This table lists the substitution energy, change in volume per atom and distance to the site's neighbours of 12 indium-doped crystals, as calculated with PBE in GPAW 26.7.0.

| crystal | crystal structure | defect | substitution energy (eV) | change in volume (%) | mean distance to neighbours (Å) |
|---|---|---|---|---|---|
| MgZnSe2 | P-4m2 | In-doped, cell of 32 atoms | 2.4 | 2.1 | 2.7226 |
| GeSiC2 | R3m | In-doped, cell of 28 atoms | 1.9 | 2.9 | 2.2091 |
| Zn6TeS5 | Cm | In-doped, cell of 24 atoms | 1.3 | 3.7 | 2.6606 |
| NiSi2 | fluorite | In-doped, cell of 24 atoms | 1.0 | 2.8 | 2.4923 |
| SiGe | P-6m2 | In-doped, cell of 36 atoms | 0.9 | 1.6 | 2.5778 |
| ZnCdSeS | P3m1 | In-doped, cell of 32 atoms | 0.8 | 1.0 | 2.6161 |
| GaNi | CsCl type | In-doped, cell of 32 atoms | 0.8 | 1.7 | 2.6361 |
| Zn2Hg2SeS3 | P3m1 | In-doped, cell of 48 atoms | 0.8 | 1.6 | 2.6369 |
| Si3Ge | R-3 | In-doped, cell of 32 atoms | 0.4 | 1.2 | 2.6534 |
| Ga3SbAs2 | I-4m2 | In-doped, cell of 30 atoms | 0.2 | 1.3 | 2.6640 |
| AlGa3Sb4 | Pm | In-doped, cell of 32 atoms | 0.2 | 1.3 | 2.8225 |
| Ge2SnTe3 | Cm | In-doped, cell of 24 atoms | 0.1 | -1.4 | 3.1839 |

Change in volume per atom ranges from -1.4 % for In-doped Ge2SnTe3 to 3.7 % for In-doped Zn6TeS5. Where the substitution energy is higher, the change in volume per atom tends to be larger too. In-doped ZnCdSeS and In-doped Ga3SbAs2 go against this tendency. The substitution energy of In-doped ZnCdSeS is higher (0.8 eV against 0.2 eV), but its change in volume per atom is smaller (1.0 % against 1.3 %).